## Calculated ionisation energy and minimum direct gap of films with (110) faces

For 6 films with (110) faces, the following table gives the ionisation energy and minimum direct gap as calculated with HISS+SOC in the unnamed code. We use crystal structures that were relaxed beforehand with HSE06.

| crystal | crystal structure | film | ionisation energy (eV) | minimum direct gap (eV) |
|---|---|---|---|---|
| GaAlAs2(110) | I-42d | 18.0 Å | 5.8 | 2.3 |
| Bi2SeO6(110) | Ccce | 10.7 Å | 8.0 | 4.2 |
| CdSiP2(110) | I-42d | 6.0 Å | 6.0 | 1.5 |
| Ba4P2O(110) | Cmce | 6.5 Å | 2.8 | 1.4 |
| GaAlSb2(110) | I-42d | 8.7 Å | 5.2 | 1.9 |
| Mg2SbN3(110) | Cmc2_1 | 15.4 Å | 6.6 | 3.1 |

Where the minimum direct gap is larger, the ionisation energy is mostly higher too. GaAlAs2(110) and CdSiP2(110) go against this tendency: GaAlAs2(110) has the larger minimum direct gap (2.3 eV against 1.5 eV), yet its ionisation energy is lower (5.8 eV against 6.0 eV). Bi2SeO6(110) has the highest ionisation energy in the table, 8.0 eV, and Ba4P2O(110) has the lowest, 2.8 eV.